# Maximum atomic spin moment and volume per atom for crystals of three elements

This table holds calculated maximum atomic spin moment and volume per atom for 9 crystals of three elements. The method is PBE, and the program is VASP. Mean atomic mass comes from the formula, not from the calculations.

| crystal | structure | max. spin moment of an atom (μB) | mean atomic mass (u) | volume per atom (Å³) |
|---|---|---|---|---|
| TiSiN | I4_1md | 0.4 | 30.0 | 11.4 |
| Li2Ni3C2 | Pbam | 0.0 | 30.6 | 8.9 |
| Ti3V5C4 | P3m1 | 0.7 | 37.2 | 11.6 |
| CsMn2P2 | I4/mmm | 1.9 | 60.9 | 21.6 |
| LuFe2Si3 | I4/mmm | 1.0 | 61.8 | 14.9 |
| Zr2AlFe | Pbcm | 1.4 | 66.3 | 18.1 |
| Y3Co8Sn4 | P6_3mc | 1.4 | 80.9 | 17.1 |
| VCrTe3 | R-3 | 3.2 | 97.1 | 25.1 |
| Hf9Ni5Ge8 | Immm | 0.0 | 112.8 | 16.6 |

- As maximum atomic spin moment rises, volume per atom mostly rises too.
- Compare Ti3V5C4 with Hf9Ni5Ge8. With 0.7 μB, Ti3V5C4 has the larger maximum atomic spin moment (against 0.0 μB), yet its volume per atom of 11.6 Å³ is smaller than the 16.6 Å³ of Hf9Ni5Ge8.
- Of all entries, VCrTe3 has the largest volume per atom (25.1 Å³) and Li2Ni3C2 the smallest (8.9 Å³).